The calculations cover 10 point defects in crystals that contain lanthanum. They were run with r2SCAN in the unnamed code. The table collects the resulting distance to the site's neighbours and change in volume per atom.

| crystal | crystal structure | defect | mean distance to neighbours (Å) | change in volume (%) |
|---|---|---|---|---|
| LaAu | Cmcm | 25% Y, −0.5% biaxial strain in the (001) plane | 3.14 | -2.655 |
| La3FeO6 | R3 | 16.7% N | 1.78 | -0.410 |
| La3AlO | Pm-3m | S-doped, cell of 40 atoms | 2.70 | 3.567 |
| LaOs4As12 | Im-3 | P-doped, cell of 34 atoms | 2.45 | -0.651 |
| LaGaO3 | R-3c | Cd-doped, cell of 30 atoms | 2.15 | 3.739 |
| La3SnO3 | C2/m | S-doped, cell of 28 atoms | 2.82 | 2.684 |
| LaY4N5 | R-3m | O-doped, cell of 30 atoms | 2.51 | -0.537 |
| LaBi2IO4 | P4/mmm | Mg-doped, cell of 32 atoms | 2.08 | 1.952 |
| La2Al7Cu | P4mm | 10% Ba | 3.47 | 0.925 |
| LaYGeO5 | Pc | N-doped, cell of 32 atoms | 1.79 | 1.276 |

For these crystals, the change in volume per atom and the distance to the site's neighbours appear unrelated. Consider the 6 crystals that contain oxygen. Their change in volume per atom averages 2.135 %. For all other crystals, the average is -0.729 %. Of all crystals in the table, Cd-doped LaGaO3 has the largest change in volume per atom, at 3.739 %. The smallest change in volume per atom belongs to LaAu with 25% Y, at -2.655 %.